**Volume per atom and density of crystals that contain cobalt**

For 8 crystals that contain cobalt, we calculated the volume per atom and density. The calculations used PBE and were carried out in VASP. No calculation was needed for the mean atomic mass. The chemical formula fixes it.

| crystal | structure | volume per atom (Å³) | density (g/cm³) | mean atomic mass (u) |
|---|---|---|---|---|
| CoC2 | I4/mmm | 8.5 | 5.39 | 27.65 |
| Co2Si | P-62m | 11.3 | 7.17 | 48.65 |
| Co3Si2 | P-3m1 | 11.6 | 6.67 | 46.59 |
| CoGe3 | Cu3Au type | 16.2 | 7.09 | 69.21 |
| CsCo3 | Cu3Au type | 16.3 | 7.89 | 77.43 |
| CoBiC | P4/nmm | 16.5 | 9.41 | 93.31 |
| CoSn | WC type | 16.7 | 8.84 | 88.82 |
| CoBr4 | P-43m | 44.8 | 2.81 | 75.71 |

The volume per atom is largest for CoBr4 (44.8 Å³) and smallest for CoC2 (8.5 Å³). Look down the table, and a pattern appears. A larger volume per atom generally goes with a higher mean atomic mass. The tendency does not hold for CoBr4 and CoBiC. Of the two, CoBr4 has the larger volume per atom, at 44.8 Å³ compared with 16.5 Å³. But its mean atomic mass of 75.71 u is lower than the 93.31 u of CoBiC.

PBE tends to overestimate volumes a little. That makes its densities slightly lower than measured ones.